### Density, formation energy and mean nearest-neighbour distance, computed for crystals of space group P6_3/mmc

VASP calculations with PBE supplied the density, formation energy and mean nearest-neighbour distance of the 14 crystals of space group P6_3/mmc tabulated below. The mean atomic mass is not a calculated result. It follows from the chemical formula.

| crystal | density (g/cm³) | mean atomic mass (u) | formation energy (eV/atom) | mean nearest-neighbour distance (Å) |
|---|---|---|---|---|
| AlW3C2 | 13.221 | 100.4 | 0.11 | 2.2456 |
| Rh3Ru | 12.165 | 102.5 | 0.04 | 2.6830 |
| LiPt2Sn | 11.854 | 129.0 | −0.48 | 2.7063 |
| GdCdHg | 10.379 | 156.8 | −0.41 | 3.0381 |
| ZrZn3 | 7.230 | 71.8 | −0.28 | 2.7474 |
| NiMoP2 | 6.627 | 54.1 | −0.60 | 2.3476 |
| NiAs | 6.399 | 66.8 | −0.03 | 2.3368 |
| AlSn2N | 6.038 | 69.6 | 0.41 | 2.6183 |
| BaZrO3 | 5.264 | 55.3 | −2.96 | 2.2941 |
| MgZn | 4.086 | 44.8 | −0.08 | 2.7826 |
| Mg3Cd | 3.521 | 46.3 | −0.08 | 3.1120 |
| CaClF | 2.793 | 31.5 | −3.11 | 2.5444 |
| Na2LiSn | 2.588 | 42.9 | −0.17 | 3.1162 |
| LiS | 1.962 | 19.5 | −0.94 | 2.3768 |

In this set, the mean nearest-neighbour distance does not follow the density in any recognizable way. Between AlW3C2, at 2.2456 Å, and Na2LiSn, at 3.1162 Å, lie all other mean nearest-neighbour distances of the table. With PBE, volumes tend to come out slightly above measured values, and densities slightly below.